Crystals of four elements compared by minimum optical phonon frequency, maximum zone-centre phonon frequency without LO shift, density and volume per atom

For 11 crystals of four elements, the minimum optical phonon frequency, maximum zone-centre phonon frequency without LO shift, density and volume per atom were calculated with SevenNet-l3i5, using SevenNet, and the results are collected in the following table.

```json
[
  {"crystal": "Bi2SeCl2O (P-4m2)", "min. optical phonon at Γ (cm⁻¹)": -109, "max. phonon at Γ, no LO shift (cm⁻¹)": 250.03, "density (g/cm³)": 6.9, "volume per atom (Å³)": 23.6},
  {"crystal": "Sr2ZrRuO6 (Pmna)", "min. optical phonon at Γ (cm⁻¹)": -99, "max. phonon at Γ, no LO shift (cm⁻¹)": 824.02, "density (g/cm³)": 5.7, "volume per atom (Å³)": 13.5},
  {"crystal": "YScAl2O6 (R32)", "min. optical phonon at Γ (cm⁻¹)": -187, "max. phonon at Γ, no LO shift (cm⁻¹)": 734.16, "density (g/cm³)": 4.7, "volume per atom (Å³)": 10.1},
  {"crystal": "Li4In2SnPb (R-3m)", "min. optical phonon at Γ (cm⁻¹)": 33, "max. phonon at Γ, no LO shift (cm⁻¹)": 244.98, "density (g/cm³)": 5.9, "volume per atom (Å³)": 20.7},
  {"crystal": "La2ZrNiO6 (P4/mmm)", "min. optical phonon at Γ (cm⁻¹)": -164, "max. phonon at Γ, no LO shift (cm⁻¹)": 717.70, "density (g/cm³)": 6.5, "volume per atom (Å³)": 13.4},
  {"crystal": "RbScRu2O6 (P4/mmm)", "min. optical phonon at Γ (cm⁻¹)": -255, "max. phonon at Γ, no LO shift (cm⁻¹)": 838.70, "density (g/cm³)": 5.9, "volume per atom (Å³)": 12.0},
  {"crystal": "Si2GeSn3N8 (C2)", "min. optical phonon at Γ (cm⁻¹)": 91, "max. phonon at Γ, no LO shift (cm⁻¹)": 886.44, "density (g/cm³)": 5.5, "volume per atom (Å³)": 12.9},
  {"crystal": "Pt4PbBi2Sb (Pmm2)", "min. optical phonon at Γ (cm⁻¹)": 30, "max. phonon at Γ, no LO shift (cm⁻¹)": 163.49, "density (g/cm³)": 13.8, "volume per atom (Å³)": 23.0},
  {"crystal": "TiNbCo8Mo2 (P3m1)", "min. optical phonon at Γ (cm⁻¹)": 51, "max. phonon at Γ, no LO shift (cm⁻¹)": 387.12, "density (g/cm³)": 9.0, "volume per atom (Å³)": 12.3},
  {"crystal": "Hf4W2C3N3 (Pm)", "min. optical phonon at Γ (cm⁻¹)": 31, "max. phonon at Γ, no LO shift (cm⁻¹)": 636.31, "density (g/cm³)": 13.9, "volume per atom (Å³)": 11.5},
  {"crystal": "HfTi2Pb3S9 (Cmmm)", "min. optical phonon at Γ (cm⁻¹)": -107, "max. phonon at Γ, no LO shift (cm⁻¹)": 459.41, "density (g/cm³)": 5.7, "volume per atom (Å³)": 23.2}
]
```

The minimum optical phonon frequency ranges from -255 cm⁻¹ for RbScRu2O6 to 91 cm⁻¹ for Si2GeSn3N8. The table offers no clear connection between the maximum zone-centre phonon frequency without LO shift of a crystal and its minimum optical phonon frequency.

Of the crystals in the table, 5 contain oxygen. Their mean minimum optical phonon frequency is -163 cm⁻¹, while that of the remaining crystals is 22 cm⁻¹. For Sr2ZrRuO6 and RbScRu2O6 the maximum zone-centre phonon frequency without LO shift is practically the same (824.02 cm⁻¹ and 838.70 cm⁻¹), whereas the minimum optical phonon frequency is not (-99 cm⁻¹ and -255 cm⁻¹).

The table follows the common practice of reporting imaginary phonon frequencies as negative values. A structure with one or more of these is not stable in the form considered.